Here we look at 12 point defects in crystals that contain selenium. Their maximum shift of a host atom and maximum gap near the Fermi level were calculated with rev-vdW-DF2 in Quantum ESPRESSO and are given in the table.

\begin{tabular}{lrrrr}
\hline
crystal & crystal structure & defect & max. shift of a host atom (Å) & max. gap near the Fermi level (eV) \\
\hline
GeBi2Se4 & R3m & Bi vacancy (site 2 of 2), cell of 27 atoms & 0.450 & 0.373 \\
Mo2Te3Se & P3m1 & Mo-on-Te antisite (site 3 of 3), cell of 24 atoms & 0.136 & 0.285 \\
GeSe & R3m & Ge vacancy, cell of 31 atoms & 0.121 & 0.460 \\
Bi3TeSe2 & P3m1 & Se-on-Bi antisite (site 6 of 6), cell of 36 atoms & 0.105 & 0.286 \\
WSe2 & P6\_3/mmc & Li interstitial, cell of 25 atoms & 0.102 & 0.897 \\
W2SeS3 & P3m1 & H interstitial, cell of 25 atoms & 0.085 & 0.450 \\
WSeS & P-6m2 & S-on-W antisite (next to 6 S), cell of 24 atoms & 0.073 & 0.284 \\
Mo4Se7S & Pm & H interstitial, cell of 25 atoms & 0.054 & 0.613 \\
MoSeS & P6\_3mc & Se vacancy, cell of 23 atoms & 0.049 & 0.204 \\
W3MoSe3S5 & Pm & S-on-Se antisite (next to 3 W), cell of 24 atoms & 0.035 & 0.941 \\
ZrHf2Se4S2 & P3m1 & Zr-on-Hf antisite (next to 3 S and 3 Se), cell of 36 atoms & 0.023 & 0.285 \\
WMoSeS3 & P3m1 & W-on-Mo antisite, cell of 24 atoms & 0.005 & 0.850 \\
\hline
\end{tabular}

Of the crystals in the table, the Bi vacancy in GeBi2Se4 has the largest maximum shift of a host atom, at 0.450 Å, and the W-on-Mo antisite in WMoSeS3 has the smallest maximum shift of a host atom, at 0.005 Å. Sorting by maximum shift of a host atom leaves the maximum gap near the Fermi level without a clear pattern. The 7 crystals that contain sulfur have a mean maximum shift of a host atom of 0.046 Å, the others one of 0.183 Å.